## Table of transverse speed of sound, Drude plasma energy and Poisson's ratio for crystals that contain vanadium

We calculated the transverse speed of sound, Drude plasma energy and Poisson's ratio of 8 crystals that contain vanadium with PBEsol. The calculations were run in the unnamed code, and the results are collected in the table below.

```
crystal  structure  transverse speed of sound (km/s)  Drude plasma energy (eV)  Poisson's ratio
VMo3          Immm                               3.5                      7.40             0.31
VWN2          Imm2                               4.6                      5.22             0.23
TaV2CN2       P3m1                               4.8                      3.53             0.23
VWCN          P3m1                               4.9                      2.15             0.20
ZrV2C3      I4/mmm                               5.4                      4.84             0.22
VMoN2         Imm2                               5.6                      4.99             0.23
ScVN2         R-3m                               6.0                      4.20             0.22
Ti2VC3        Immm                               6.3                      4.62             0.21
```

Of the crystals listed, VMo3 has the highest Drude plasma energy, at 7.40 eV, and VWCN has the lowest Drude plasma energy, at 2.15 eV. The Drude plasma energy and the Poisson's ratio tend to go together here. Where the Drude plasma energy is higher, the Poisson's ratio is mostly higher as well.

One exception is ZrV2C3. Its Drude plasma energy is higher than that of TaV2CN2 (4.84 eV against 3.53 eV), yet its Poisson's ratio is lower (0.22 against 0.23). The 4 crystals that contain carbon have a mean Drude plasma energy of 3.79 eV. For the others the mean is 5.45 eV.